**Computed values of band gaps, crystals that contain gallium**

This table holds the calculated band gaps of 10 crystals that contain gallium. The calculations were done in SIESTA at the PBE+D3 level. Before these calculations, all structures were relaxed with LDA. The column with the mean atomic mass needs no calculation, since the formula alone determines it.

```
crystal	structure	mean atomic mass (u)	band gap (eV)
Al2GaInO6	R3	33.5	3.34
Ga3InO6	R3	42.0	2.40
GaAl3As4	R3m	56.3	1.45
Al3Ga4As7	Cm	63.2	1.38
Ga2BP3	Cc	40.5	1.09
GaBSbP	P3m1	58.3	0.74
Ga2BSb3	Cc	85.9	0.58
Ga2BSbP2	P1	55.7	0.39
AlGaIn2Sb4	Pmm2	101.7	0.38
Ga4B2Sb5P	P1	78.4	0.20
```

On the whole, a higher mean atomic mass tends to come with a smaller band gap. This does not hold for Al3Ga4As7 and Ga2BSbP2. The mean atomic mass of Al3Ga4As7 is higher (63.2 u against 55.7 u), but its band gap of 1.38 eV is larger than the 0.39 eV of Ga2BSbP2. The band gap is largest for Al2GaInO6 (3.34 eV) and smallest for Ga4B2Sb5P (0.20 eV). Averaged over the 5 crystals that contain antimony, the band gap is 0.46 eV. For the remaining crystals the mean is 1.93 eV.

Keep in mind that PBE+D3 usually gives band gaps smaller than the measured values.